# Band gaps of crystals of space group P-43m

The following table gives band gaps for 11 crystals of space group P-43m, as calculated by VASP at the PBE0 level. The calculations use structures previously relaxed with r2SCAN. The mean atomic mass listed for each crystal follows directly from its formula.

<table>
<tr><th>crystal</th><th>mean atomic mass (u)</th><th>band gap (eV)</th></tr>
<tr><td>Mg3ZnO4</td><td>25.29</td><td>5.151</td></tr>
<tr><td>Hf3TiO8</td><td>59.28</td><td>5.960</td></tr>
<tr><td>Hf3GeO8</td><td>61.34</td><td>6.795</td></tr>
<tr><td>Be4Te3Se</td><td>62.23</td><td>3.397</td></tr>
<tr><td>Hf3SnO8</td><td>65.18</td><td>6.524</td></tr>
<tr><td>Mg3ZnTe4</td><td>81.09</td><td>3.369</td></tr>
<tr><td>Zn4Te3Se</td><td>90.41</td><td>2.717</td></tr>
<tr><td>AlIn3Sb4</td><td>107.31</td><td>1.522</td></tr>
<tr><td>Y4Sb2Te3</td><td>109.10</td><td>1.136</td></tr>
<tr><td>Cd4Te3Se</td><td>113.93</td><td>2.072</td></tr>
<tr><td>Hg4Te3Se</td><td>158.02</td><td>0.772</td></tr>
</table>

Among the crystals listed, band gap is largest for Hf3GeO8 and smallest for Hg4Te3Se, with 6.795 eV and 0.772 eV respectively. Crystals with a larger band gap tend to have a lower mean atomic mass. Hf3GeO8 and Mg3ZnO4 do not follow this tendency. The band gap of Hf3GeO8 is larger (6.795 eV vs. 5.151 eV), yet its mean atomic mass is higher than that of Mg3ZnO4 (61.34 u vs. 25.29 u). For Zn4Te3Se 2.717 eV, Cd4Te3Se 2.072 eV, Hg4Te3Se 0.772 eV, where only one element changes down its group, each step lowers band gap. For the 4 entries that contain oxygen, the mean band gap is 6.107 eV. It is 2.141 eV for all other entries.